# A table of volume per atom, elastic constant C44 and Young's modulus for crystals of space group I4/mcm

The table below lists the volume per atom, elastic constant C44 and Young's modulus of 10 crystals of space group I4/mcm, all calculated with PBEsol in the unnamed plane-wave code.

| crystal | volume per atom (Å³) | C44 (GPa) | Young's modulus (GPa) |
|---|---|---|---|
| CoMo2 | 13.61 | 135.00 | 314.2 |
| Ta2Ni | 15.21 | 94.55 | 240.8 |
| Nb2Ni | 15.24 | 67.59 | 177.7 |
| Th2InH4 | 13.69 | 64.98 | 164.0 |
| Al5Cu | 16.12 | 42.55 | 102.3 |
| Al5Co | 15.24 | 39.62 | 134.0 |
| La2Zn | 26.95 | 20.75 | 54.1 |
| RbInS2 | 26.65 | 10.29 | 36.0 |
| KInS2 | 24.75 | 10.15 | 38.5 |
| CsInS2 | 29.25 | 9.77 | 32.7 |

The Young's modulus ranges from 32.7 GPa for CsInS2 up to 314.2 GPa for CoMo2. As a rule, though not without exceptions, the crystals whose elastic constant C44 is higher also have a higher Young's modulus. Look at Al5Cu and Al5Co to see that the rule is not strict: Al5Cu has a higher elastic constant C44 (42.55 GPa against 39.62 GPa), but a lower Young's modulus (102.3 GPa against 134.0 GPa). The series KInS2 38.5 GPa, RbInS2 36.0 GPa, CsInS2 32.7 GPa shows a group trend: as the element that changes moves down its group, the Young's modulus drops step by step. It helps to split the table in two. Of the crystals, 3 contain sulfur, and their mean Young's modulus is 35.7 GPa, whereas the other crystals have a mean of 169.6 GPa.